**Calculated lattice parameter c, formation energy, minimum direct gap and volume per atom of crystals with the wurtzite structure**

For 8 crystals with the wurtzite structure, the lattice parameter c, formation energy, minimum direct gap and volume per atom given in the table were obtained from PBE+D3 calculations performed with SIESTA 5.4.2.

```
crystal	c (Å)	formation energy (eV/atom)	minimum direct gap (eV)	volume per atom (Å³)
ZnO	5.26	-1.49	1.0	12.27
ZnTe	7.14	-0.30	1.3	29.34
GaP	6.40	-0.43	1.4	20.84
GaN	5.24	-0.67	1.8	11.70
ZnS	6.27	-0.88	2.4	19.88
BeTe	6.55	-0.20	3.4	22.29
BeSe	5.99	-0.71	4.6	17.18
BeO	4.37	-2.79	7.5	6.93
```

The lattice parameter c is largest for ZnTe (7.14 Å) and smallest for BeO (4.37 Å). The ranking by lattice parameter c reproduces the ranking by volume per atom for every crystal in the table.